# Calculated density and maximum zone-centre phonon frequency without LO shift of crystals that contain scandium

The density and maximum zone-centre phonon frequency without LO shift given below for 16 crystals that contain scandium were obtained from PET-OMAD-S calculations performed with UPET. We note that the mean atomic mass follows from the composition and was not computed.

\begin{tabular}{lrrrr}
\hline
crystal & structure & density (g/cm³) & max. phonon at Γ, no LO shift (cm⁻¹) & mean atomic mass (u) \\
\hline
La2ScTl9 & P-3m1 & 11.31 & 141.7 & 180.2 \\
LuScGaN3 & I4mm & 8.13 & 646.2 & 55.3 \\
ScCd & CsCl type & 6.18 & 174.9 & 78.7 \\
ScAlO3 & R3c & 4.08 & 692.5 & 24.0 \\
LaSc2N3 & P-3m1 & 5.68 & 590.7 & 45.1 \\
Y6ScAlN8 & R-3m & 5.67 & 604.8 & 44.8 \\
Sc3GaGe & Pm-3m & 3.78 & 394.4 & 55.4 \\
YScAl2P4 & R-3m & 3.60 & 358.6 & 39.0 \\
Y2ScInN4 & P4mm & 6.21 & 614.1 & 49.2 \\
ScAlN2 & P-4m2 & 3.38 & 658.0 & 25.0 \\
Sc2GeTe2Se2 & Imm2 & 5.37 & 238.5 & 82.2 \\
Sc2CuSiN4 & P-6m2 & 4.32 & 641.7 & 29.7 \\
LaSc2AlN4 & P2/m & 5.19 & 657.6 & 39.0 \\
ScPS2 & C2/c & 3.06 & 382.0 & 35.0 \\
CsScSe2 & R-3m & 4.97 & 268.8 & 84.0 \\
LaSc4InN6 & C2/m & 5.71 & 603.5 & 43.1 \\
\hline
\end{tabular}

The mean atomic mass and the maximum zone-centre phonon frequency without LO shift are inversely correlated in this set: a higher mean atomic mass is mostly accompanied by a lower maximum zone-centre phonon frequency without LO shift. LuScGaN3 and ScPS2 provide a counterexample. The mean atomic mass of LuScGaN3 is higher (55.3 u against 35.0 u), but the maximum zone-centre phonon frequency without LO shift of LuScGaN3 is higher (646.2 cm⁻¹ against 382.0 cm⁻¹). Taking the 8 entries that contain nitrogen separately, we obtain a mean maximum zone-centre phonon frequency without LO shift of 627.1 cm⁻¹, against 331.4 cm⁻¹ for the rest of the table. The values of maximum zone-centre phonon frequency without LO shift span the interval between 141.7 cm⁻¹, for La2ScTl9, and 692.5 cm⁻¹, for ScAlO3. LuScGaN3 (55.3 u) and Sc3GaGe (55.4 u) differ little in mean atomic mass. Their maximum zone-centre phonon frequencies without LO shift, 646.2 cm⁻¹ and 394.4 cm⁻¹, are however clearly distinct.